The minimum direct gap, electron affinity and ionisation energy of 13 sheets that contain selenium are shown below. They were computed with GPAW 26.7.0 at the r2SCAN+D3(BJ) level. The calculations used structures relaxed beforehand with PBE+D3(BJ).

```
crystal,form,minimum direct gap (eV),electron affinity (eV),ionisation energy (eV)
SnSe2,single layer,1.40,5.242,6.294
Bi2Se3,single layer,1.54,4.935,6.186
GeSn2Se6,single layer,0.60,5.491,6.096
Al2SeS,2 layers,2.92,4.019,6.087
GeSnSe2S2,3 layers,0.58,5.597,6.012
GeSnSe4,3 layers,0.52,5.761,5.981
InSe,"turned 180°, Se over a hollow",1.44,4.484,5.883
GaSe,"turned 180°, Se over Se",2.22,3.701,5.870
HgSnSe2,single layer,1.74,4.201,5.816
BiSbTeSe2,single layer,1.38,4.557,5.751
Bi2TeSe2,3 layers,0.89,4.731,5.625
Sb2Se3,"turned 180°, Se over a deeper Se",0.49,4.767,5.232
Bi2Te2Se,2 layers,0.73,4.511,5.220
```

Most crystals with a larger minimum direct gap show a smaller electron affinity. Bi2Se3 and Bi2Te2Se are an exception. Bi2Se3 has the larger minimum direct gap (1.54 eV against 0.73 eV). Yet its electron affinity is larger, at 4.935 eV against 4.511 eV. GeSn2Se6 and Sb2Se3 likewise depart from the pattern. Although GeSn2Se6 has a larger minimum direct gap (0.60 eV versus 0.49 eV), its electron affinity is larger (5.491 eV versus 4.767 eV).